For 6 crystals of three elements, the Debye temperature, formation energy and shear modulus were calculated with PBE using GPAW 26.7.0. The results are collected in the following table.

```
crystal,structure,elastic Debye temperature (K),formation energy (eV/atom),shear modulus (GPa)
AlIn2P3,I-4m2,344.10,-0.37,36
ZnSnSb2,I-42d,211.51,-0.06,23
NaBeAs,P6_3/mmc,399.32,-0.40,33
MnSnO4,Cmmm,581.05,-1.57,90
GaInSb2,P-4m2,210.59,-0.14,22
TaNbP2,Pc,479.75,-1.01,117
```

Among the entries, ZnSnSb2 has the highest formation energy, at −0.06 eV/atom, and MnSnO4 has the lowest formation energy, at −1.57 eV/atom. The data suggest an inverse link between formation energy and Debye temperature, in the sense that a lower Debye temperature is mostly found together with a higher formation energy. The trend does not hold for all pairs. The formation energy of ZnSnSb2 is higher than that of GaInSb2 (−0.06 eV/atom against −0.14 eV/atom), but its Debye temperature is higher (211.51 K against 210.59 K).